### Calculated electron affinity and minimum direct gap for films that contain nitrogen

What follows is a table of 11 films that contain nitrogen, each given with its electron affinity and minimum direct gap. None of these figures was measured: they come from calculations with HSE06, carried out in VASP. Relaxation of the crystal structures preceded these calculations and was carried out with r2SCAN.

```
crystal         crystal structure    film  electron affinity (eV)  minimum direct gap (eV)
AlGa3PN3(010)                  Cm   5.0 Å                   3.557                    2.377
CuSi2N3(110)               Cmc2_1   9.5 Å                   1.996                    3.505
Sn3N4(0001)                P6_3/m   6.9 Å                   4.939                    0.886
Sc3AlInN5(010)               Imm2   6.7 Å                   2.451                    2.071
ScN(110)              zinc blende   5.1 Å                   2.018                    2.356
Si2GeN4(010)               P2_1/m   7.4 Å                   4.333                    2.267
YWN3(001)                    C2/c   5.8 Å                   3.175                    2.760
ScAlN2(11-20)                 R3m  11.5 Å                   1.860                    2.920
ScIn2N3(100)               Cmc2_1  16.0 Å                   3.896                    2.407
InN(10-10)               wurtzite   6.1 Å                   4.377                    1.336
In5AsP3N(010)                Imm2   6.1 Å                   4.460                    0.697
```

The spread in minimum direct gap is bounded by In5AsP3N(010), at 0.697 eV, and CuSi2N3(110), at 3.505 eV. Where the minimum direct gap is larger, the electron affinity is generally smaller.

One departure from the rule concerns ScIn2N3(100) and Sc3AlInN5(010). Although ScIn2N3(100) has the larger minimum direct gap (2.407 eV, compared with 2.071 eV), its electron affinity of 3.896 eV is larger than the 2.451 eV of Sc3AlInN5(010). YWN3(001) and ScN(110) form another exception: YWN3(001) has the larger minimum direct gap (2.760 eV against 2.356 eV), yet its electron affinity of 3.175 eV is larger than the 2.018 eV of ScN(110). Although their minimum direct gaps are almost equal (2.377 eV for AlGa3PN3(010), 2.356 eV for ScN(110)), the two differ markedly in electron affinity, at 3.557 eV and 2.018 eV. Separating out the 4 crystals that contain indium gives an average minimum direct gap of 1.628 eV for this group and 2.439 eV for all others.